The work function and density of states near the Fermi level shown for these 13 films that contain copper come from PBE+D3(BJ) calculations run in VASP. Relaxation of the crystal structures was done first, with PBEsol.

| crystal | crystal structure | film | work function (eV) | DOS within 0.2 eV of the Fermi level (states/eV per atom) |
|---|---|---|---|---|
| Al2Cu3(001) | C2/m | 4.2 Å | 4.4 | 0.455 |
| ZnAl4Cu(100) | I422 | 12.2 Å | 4.3 | 0.393 |
| CuSe2(100) | Pnnm | 12.4 Å | 5.0 | 0.482 |
| CuAuSb2(10-10) | P-3m1 | 14.9 Å | 4.4 | 0.346 |
| Cu2AuO6(001) | – | 7 Å, Cu at the surface | 6.8 | 1.794 |
| CuO(101) | P4_2/mmc | 10.1 Å | 5.4 | 0.604 |
| Ba2CuO3(010) | Immm | 4.1 Å | 2.9 | 0.768 |
| Cu3Sn(0001) | P6_3/mmc | 8.5 Å | 4.4 | 0.282 |
| ZnCu(110) | CsCl type | 6.2 Å | 4.6 | 0.360 |
| LaCu2(10-11) | P6/mmm | 13.2 Å | 3.2 | 0.768 |
| Cu7Sb2(110) | – | 11 Å, Sb at the surface | 4.0 | 0.305 |
| Cu7Ag2(110) | – | 11 Å, Ag at the surface | 4.1 | 0.291 |
| SrGaCu2(11-20) | R-3m | 6.4 Å | 3.4 | 0.634 |

Of the crystals listed, Cu2AuO6(001) has the highest density of states near the Fermi level, at 1.794 states/eV per atom, and Cu3Sn(0001) the lowest, at 0.282 states/eV per atom. The work function does not follow the density of states near the Fermi level in any clear way here. A mean density of states near the Fermi level of 1.055 states/eV per atom holds for the 3 crystals that contain oxygen, and one of 0.432 states/eV per atom for the others.